The following table gathers 12 crystals that contain silver. For each of them, the effective electron mass and minimum direct gap were obtained by calculation with r2SCAN+rVV10 in VASP.

| crystal | electron mass (mₑ) | minimum direct gap (eV) |
|---|---|---|
| Ag2WSe4 (I-42m) | 1.23 | 1.47 |
| AgCNO (Cm) | 0.93 | 2.55 |
| CsKLaAgCl6 (F-43m) | 0.61 | 4.02 |
| TaAgO3 (R-3c) | 0.47 | 2.29 |
| CuAgSi4N6 (P-6m2) | 0.45 | 0.62 |
| NaTa2AgO6 (Amm2) | 0.42 | 2.68 |
| LiAgCl2 (R-3m) | 0.41 | 3.54 |
| CsKAgSbCl6 (F-43m) | 0.36 | 2.64 |
| MgAgBO3 (P6_3/mmc) | 0.36 | 2.07 |
| Ag2ClF (P4/mmm) | 0.34 | 2.67 |
| AgBiP2Se6 (R-3) | 0.25 | 1.67 |
| CaAg2S2 (P-3m1) | 0.20 | 1.24 |

Of all the crystals in the table, CsKLaAgCl6 has the largest minimum direct gap, 4.02 eV, and CuAgSi4N6 the smallest, 0.62 eV. Between the effective electron mass and the minimum direct gap no clear relation can be seen in this table. Averaged over the 4 crystals that contain chlorine, the minimum direct gap comes to 3.22 eV, compared with 1.82 eV for the rest.